# Computed mean nearest-neighbour distance and density for crystals of four elements

Below are 15 crystals of four elements. The columns give their mean nearest-neighbour distance and density. These values come from PBEsol calculations in VASP. Mean atomic mass is taken from the formula. It is not part of the computed results.

| crystal | mean atomic mass (u) | mean nearest-neighbour distance (Å) | density (g/cm³) |
|---|---|---|---|
| Al2InP2N (I-4m2) | 40.79 | 2.20 | 3.8 |
| VAl6GaO12 (R3) | 23.73 | 1.87 | 4.4 |
| Be5Hg2TeS6 (R3m) | 54.73 | 2.19 | 5.0 |
| Al4Ga3In3Sb10 (Pm) | 93.96 | 2.68 | 5.1 |
| Sr2TiVO6 (P4/mmm) | 37.00 | 2.08 | 5.4 |
| GdAl2GaO6 (Cm) | 37.69 | 1.84 | 5.4 |
| MgZn4CdO6 (C2) | 41.19 | 1.99 | 5.5 |
| ZrGe2SnO8 (Cmmm) | 40.27 | 1.93 | 6.1 |
| CdHgSeS (R3m) | 106.01 | 2.56 | 6.6 |
| Zr4TiC2N3 (I4/mmm) | 47.88 | 2.21 | 6.8 |
| HgSnTeSe (R3m) | 131.47 | 2.95 | 8.2 |
| Lu3GeN3O2 (Fmm2) | 74.62 | 2.02 | 10.5 |
| Ni2Pd7Sn2Sb (P-3m1) | 101.79 | 2.67 | 11.2 |
| TaMoCN (P4/mmm) | 75.73 | 2.16 | 12.1 |
| Ta4Nb2CN2 (P1) | 105.52 | 2.15 | 13.2 |

The mean atomic mass mostly grows with the mean nearest-neighbour distance. A few crystals may break this pattern. An exception: Al2InP2N has a mean nearest-neighbour distance of 2.20 Å, above the 2.02 Å of Lu3GeN3O2. Its mean atomic mass, 40.79 u, is lower than the 74.62 u of Lu3GeN3O2. Compare Be5Hg2TeS6 with Ta4Nb2CN2. Their mean nearest-neighbour distances are close, 2.19 Å and 2.15 Å. Their mean atomic masses are not, 54.73 u and 105.52 u.